## Calculated values of minimum optical phonon frequency, maximum zone-centre phonon frequency without LO shift and mean nearest-neighbour distance for a set of crystals of two elements

The table below lists the minimum optical phonon frequency, maximum zone-centre phonon frequency without LO shift and mean nearest-neighbour distance of 9 crystals of two elements, all calculated with SevenNet-0 in SevenNet 0.13.0.

```json
[
  {"crystal": "NbB (Cmcm)", "min. optical phonon at Γ (cm⁻¹)": 131.0, "max. phonon at Γ, no LO shift (cm⁻¹)": 582, "mean nearest-neighbour distance (Å)": 2.159},
  {"crystal": "ZnF2 (rutile)", "min. optical phonon at Γ (cm⁻¹)": 65.6, "max. phonon at Γ, no LO shift (cm⁻¹)": 476, "mean nearest-neighbour distance (Å)": 2.065},
  {"crystal": "CoSi (P2_13)", "min. optical phonon at Γ (cm⁻¹)": 173.3, "max. phonon at Γ, no LO shift (cm⁻¹)": 420, "mean nearest-neighbour distance (Å)": 2.314},
  {"crystal": "Ni2Mo (P6_3/mmc)", "min. optical phonon at Γ (cm⁻¹)": 59.2, "max. phonon at Γ, no LO shift (cm⁻¹)": 402, "mean nearest-neighbour distance (Å)": 2.448},
  {"crystal": "TaSi2 (Fddd)", "min. optical phonon at Γ (cm⁻¹)": 94.6, "max. phonon at Γ, no LO shift (cm⁻¹)": 329, "mean nearest-neighbour distance (Å)": 2.596},
  {"crystal": "V3Cu2 (I4/mmm)", "min. optical phonon at Γ (cm⁻¹)": 109.1, "max. phonon at Γ, no LO shift (cm⁻¹)": 260, "mean nearest-neighbour distance (Å)": 2.553},
  {"crystal": "NiAg (P4/mmm)", "min. optical phonon at Γ (cm⁻¹)": 132.7, "max. phonon at Γ, no LO shift (cm⁻¹)": 214, "mean nearest-neighbour distance (Å)": 2.715},
  {"crystal": "Co2Pb3 (P-4c2)", "min. optical phonon at Γ (cm⁻¹)": -60.0, "max. phonon at Γ, no LO shift (cm⁻¹)": 160, "mean nearest-neighbour distance (Å)": 2.666},
  {"crystal": "TaNb (Cmme)", "min. optical phonon at Γ (cm⁻¹)": 44.9, "max. phonon at Γ, no LO shift (cm⁻¹)": 140, "mean nearest-neighbour distance (Å)": 2.820}
]
```

The highest maximum zone-centre phonon frequency without LO shift in this set belongs to NbB (582 cm⁻¹). The lowest belongs to TaNb (140 cm⁻¹). Looking at maximum zone-centre phonon frequency without LO shift and mean nearest-neighbour distance side by side, most crystals with a higher maximum zone-centre phonon frequency without LO shift show a smaller mean nearest-neighbour distance. An example that goes the other way: the maximum zone-centre phonon frequency without LO shift of NbB (582 cm⁻¹) is higher than that of ZnF2 (476 cm⁻¹), and still NbB has a larger mean nearest-neighbour distance, 2.159 Å compared with 2.065 Å. Negative values in this phonon table are how the workflow reports imaginary frequencies. If one appears, the structure is not stable in the form given here.